Elastic constant C11 and mean nearest-neighbour distance in a set of crystals that contain niobium

For 9 crystals that contain niobium, the elastic constant C11 and mean nearest-neighbour distance were calculated with MACE-MPA-0+D3(BJ) using MACE, and the results are collected in the table below.

\begin{tabular}{lrrr}
\hline
crystal & structure & C11 (GPa) & mean nearest-neighbour distance (Å) \\
\hline
KNbSe3 & R3m & 52 & 2.668 \\
KNbS3 & R3m & 77 & 2.515 \\
NbCu3Te3Se & R3m & 70 & 2.502 \\
NbP & I4\_1md & 443 & 2.494 \\
Sr2ScNbO6 & Fm-3m & 300 & 2.182 \\
NaNbO3 & P4/mbm & 218 & 2.102 \\
KLiNb2O6 & R3 & 124 & 1.997 \\
ScNbSiGeO8 & I-4m2 & 350 & 1.761 \\
ScNbSi2O8 & I-4m2 & 368 & 1.712 \\
\hline
\end{tabular}

In terms of mean nearest-neighbour distance, KNbSe3 (2.668 Å) and ScNbSi2O8 (1.712 Å) mark the two ends of the range. There is a general tendency for the elastic constant C11 to be lower where the mean nearest-neighbour distance is larger, although the pattern is not strict. An exception is NbP compared with KLiNb2O6: although the mean nearest-neighbour distance of NbP is larger (2.494 Å against 1.997 Å), its elastic constant C11 is higher (443 GPa against 124 GPa). Calculations of this sort leave open whether each of these crystals can be made. Some have so far existed only on paper.